**A computational survey of change in volume per atom and substitution energy in lithium-doped crystals**

The following table summarizes calculated change in volume per atom and substitution energy for 8 lithium-doped crystals. The calculations employed r2SCAN as implemented in VASP.

```
crystal  crystal structure                      defect  change in volume (%)  substitution energy (eV)
NaNO3                 R-3c  Li-doped, cell of 40 atoms                  −2.8                     −0.03
KNa4Cl5               R-3m  Li-doped, cell of 30 atoms                  −1.6                      0.20
LaMgNi4              F-43m  Li-doped, cell of 24 atoms                  −1.0                      0.06
MgZn2O3               P3m1  Li-doped, cell of 36 atoms                  −0.9                      3.66
MgHfB4                Pmmm  Li-doped, cell of 24 atoms                  −0.7                      0.22
GaMo3                Pm-3n  Li-doped, cell of 32 atoms                  −0.4                      1.88
Ti3Au                Pm-3n  Li-doped, cell of 32 atoms                   0.3                      3.11
Be3Te2S                 Cc  Li-doped, cell of 36 atoms                   1.1                      0.24
```

A higher substitution energy is, for the most part, accompanied by a larger change in volume per atom. This tendency is not without exceptions. Although Li-doped MgZn2O3 has the higher substitution energy (3.66 eV against 0.24 eV for Li-doped Be3Te2S), its change in volume per atom of −0.9 % is smaller than that of Li-doped Be3Te2S, 1.1 %. Among the crystals considered, Li-doped Be3Te2S has the largest change in volume per atom (1.1 %), while Li-doped NaNO3 has the smallest (−2.8 %).

The energies listed correspond to neutral defects, with the pure elements serving as the reservoir for exchanged atoms.